**Electron affinity, band gap and ionisation energy of films that contain aluminium**

Calculations with HSE06 in VASP were carried out for 8 films that contain aluminium, and the resulting electron affinity, band gap and ionisation energy are collected in the table. Structural relaxation was done separately with PBEsol, and the relaxed structures were used as input.

```
crystal	crystal structure	film	electron affinity (eV)	band gap (eV)	ionisation energy (eV)
Al2Si2O7(001)	–	9 Å, Al at the surface	1.704	6.5	8.24
Al3Sb2As(11-20)	P3m1	4.2 Å	3.507	2.2	5.74
AlAs(110)	–	8 Å, As at the surface	4.043	1.8	5.86
AlInO3(10-10)	P6_3/mmc	11.3 Å	3.782	2.8	6.60
AlIn2SbAs2(11-20)	P3m1	4.3 Å	3.395	2.2	5.58
Al2O3(0001)	R-3c	6.5 Å	1.605	6.8	8.36
AlIn2Sb2P(010)	Cm	4.4 Å	3.408	2.1	5.53
ScAlN2(11-20)	P3m1	5.0 Å	2.174	2.8	4.93
```

Band gap and electron affinity run roughly against each other: the crystals with a larger band gap mostly have a smaller electron affinity. An exception is found for AlInO3(10-10) and AlIn2SbAs2(11-20): AlInO3(10-10) has the larger band gap of the two (2.8 eV against 2.2 eV), yet its electron affinity is larger (3.782 eV against 3.395 eV).